The table below collects the band gaps for 8 crystals of four elements, computed with PBE in Quantum ESPRESSO 7.5. These calculations start from structures relaxed earlier with another method, namely r2SCAN. Unlike the other columns, the mean atomic mass follows from the formula alone.

\begin{tabular}{lrr}
\hline
crystal & mean atomic mass (u) & band gap (eV) \\
\hline
CaSbAsO6 (P312) & 37 & 3.3 \\
ZrGe2S2O4 (P1) & 41 & 2.4 \\
HfTi2Pb3O9 (Cmmm) & 69 & 2.1 \\
SiGeAs2O (P2\_1) & 53 & 0.9 \\
Zn3CdTe2S2 (Cmm2) & 78 & 0.7 \\
La3Ag3Si2Ge (P-6) & 97 & 0.0 \\
Nb3Al2W3C4 (P3m1) & 78 & 0.0 \\
Ta3W3C2N (P3) & 126 & 0.0 \\
\hline
\end{tabular}

Averaging the band gap over the 4 crystals that contain oxygen gives 2.2 eV. Over the others it gives 0.2 eV. As a rough rule in this table, a higher mean atomic mass goes along with a smaller band gap, with some exceptions. One exception is HfTi2Pb3O9 against SiGeAs2O: HfTi2Pb3O9 has the higher mean atomic mass (69 u against 53 u), yet its band gap is larger, 2.1 eV against 0.9 eV.